**Sulfur vacancies and their outward shift of the neighbours, defect formation energy and maximum shift of a host atom**

The table below gives the outward shift of the neighbours, defect formation energy and maximum shift of a host atom of 11 sulfur vacancies. All values come from PBE+D3(BJ) calculations carried out in VASP 6.6.1.

```
crystal     crystal structure                                      defect  mean outward shift of neighbours (Å)  defect formation energy (eV)  max. shift of a host atom (Å)
In4Se3S                  P3m1                 S vacancy, cell of 31 atoms                                 -0.25                          2.61                          0.250
NbWMo2S8                 P3m1   S vacancy (site 5 of 8), cell of 35 atoms                                  0.01                          3.38                          0.091
WMo2Se3S3                  Cm   S vacancy (site 1 of 3), cell of 26 atoms                                 -0.01                          3.47                          0.066
W2MoSnS8                 P3m1   S vacancy (site 6 of 8), cell of 35 atoms                                  0.03                          3.55                          0.112
ZrHf3Se3S5                 Pm   S vacancy (site 2 of 5), cell of 23 atoms                                  0.06                          4.29                          0.066
InS                       R3m   S vacancy (site 1 of 2), cell of 27 atoms                                 -0.28                          2.35                          0.311
SeS                        P2  S vacancy (next to 2 Se), cell of 23 atoms                                 -0.42                          1.16                          0.431
Hf2TeSe2S                P3m1                 S vacancy, cell of 23 atoms                                  0.03                          4.60                          0.036
TaMoSeS3                 P3m1   S vacancy (site 3 of 3), cell of 23 atoms                                  0.15                          3.17                          0.335
ZrHfSeS3                 P3m1   S vacancy (site 1 of 3), cell of 23 atoms                                  0.07                          4.36                          0.075
WMo2S6                     Cm   S vacancy (site 5 of 6), cell of 26 atoms                                 -0.01                          3.24                          0.071
```

For the outward shift of the neighbours, the S vacancy in TaMoSeS3 marks the upper end of the table at 0.15 Å, and the S vacancy in SeS marks the lower end at -0.42 Å. The table shows a general tendency for the outward shift of the neighbours to rise as the defect formation energy rises. The S vacancy in W2MoSnS8 and the S vacancy in TaMoSeS3 depart from the trend. With a defect formation energy of 3.55 eV, the S vacancy in W2MoSnS8 exceeds the S vacancy in TaMoSeS3 (3.17 eV), yet the outward shift of the neighbours of the S vacancy in W2MoSnS8, 0.03 Å, is smaller than that of the S vacancy in TaMoSeS3, 0.15 Å. A mean outward shift of the neighbours of 0.03 Å characterizes the 5 crystals that contain molybdenum, compared with -0.13 Å for the others.